**Calculated defect formation energy, maximum shift of a host atom and outward shift of the neighbours of point defects in crystals that contain molybdenum**

The calculations covered 8 point defects in crystals that contain molybdenum. They were done in CP2K with optB88-vdW. The table records the defect formation energy, maximum shift of a host atom and outward shift of the neighbours for each.

| crystal | crystal structure | defect | defect formation energy (eV) | max. shift of a host atom (Å) | mean outward shift of neighbours (Å) |
|---|---|---|---|---|---|
| W3MoTe3Se5 | P3m1 | Te-on-W antisite (site 2 of 3), cell of 36 atoms | 3.4 | 0.676 | 0.33 |
| ReMo3S8 | Pmm2 | S vacancy (site 4 of 4), cell of 23 atoms | 2.1 | 0.159 | 0.06 |
| VReMo2S8 | Pmm2 | Mo vacancy (site 2 of 2), cell of 23 atoms | 5.3 | 0.136 | 0.02 |
| ZrMoS4 | P-6m2 | Zr-on-Mo antisite, cell of 24 atoms | −1.6 | 0.090 | 0.08 |
| Ta2WMoS8 | Pmm2 | S vacancy (next to 1 Mo and 2 Ta), cell of 23 atoms | 3.4 | 0.075 | −0.06 |
| NbW2MoSe8 | P-6m2 | Nb-on-W antisite, cell of 36 atoms | −1.0 | 0.049 | 0.04 |
| TaMoSe2S2 | P-6m2 | Mo vacancy, cell of 23 atoms | 4.7 | 0.023 | −0.01 |
| WMoTeS3 | P3m1 | Mo-on-W antisite, cell of 24 atoms | −0.2 | 0.013 | 0.01 |

The Te-on-W antisite in W3MoTe3Se5 had the largest outward shift of the neighbours in the table, 0.33 Å. The S vacancy in Ta2WMoS8 had the smallest, −0.06 Å. Outward shift of the neighbours and maximum shift of a host atom tended to rise together. A larger outward shift of the neighbours usually came with a larger maximum shift of a host atom. An exception appeared with the Mo-on-W antisite in WMoTeS3. Its outward shift of the neighbours of 0.01 Å exceeded the −0.06 Å of the S vacancy in Ta2WMoS8. Its maximum shift of a host atom of 0.013 Å was nonetheless smaller than that of the S vacancy in Ta2WMoS8, which was 0.075 Å. All defects were neutral. Atoms were exchanged with the pure elements to get the energies.